### Density, band gap and mean nearest-neighbour distance of crystals of four elements

For 10 crystals of four elements, we calculated the density, band gap and mean nearest-neighbour distance with WC, using SIESTA. The results are collected in the following table. The mean atomic mass is taken from the formula of each crystal rather than from the calculations.

```
crystal             mean atomic mass (u)  density (g/cm³)  band gap (eV)  mean nearest-neighbour distance (Å)
Zn4CdCuO6 (R3)                        44             6.04            0.0                               1.9779
Ti2NbVO8 (C222)                       31             4.36            0.0                               1.9456
TaNb3Bi2As2 (Pmm2)                   128            10.58            0.0                               2.7044
Ba2H3NO6 (P-62m)                      32             4.21            2.4                               1.3788
Sc2Ge2Te3S2 (Cm)                      76             4.96            0.5                               2.6595
AlBSbAs (Pm)                          59             4.63            0.0                               2.2919
BeCdNCl (P3m1)                        43             4.17            0.6                               1.8865
GaIn5As5P (Cm)                        87             5.33            0.0                               2.5632
SrAu2SnO4 (P-3m1)                     83             7.97            0.0                               2.0698
AlCdS2Cl (P2/m)                       48             3.55            1.2                               2.4536
```

In most cases, the crystal with the higher mean atomic mass also has the larger mean nearest-neighbour distance. SrAu2SnO4 and AlCdS2Cl go against this tendency. With a mean atomic mass of 83 u, SrAu2SnO4 is above AlCdS2Cl (48 u), while the mean nearest-neighbour distance of SrAu2SnO4, 2.0698 Å, is smaller than that of AlCdS2Cl, 2.4536 Å. The largest mean nearest-neighbour distance in the table belongs to TaNb3Bi2As2, with 2.7044 Å, and the smallest to Ba2H3NO6, with 1.3788 Å. Band gaps calculated with WC are usually smaller than measured ones.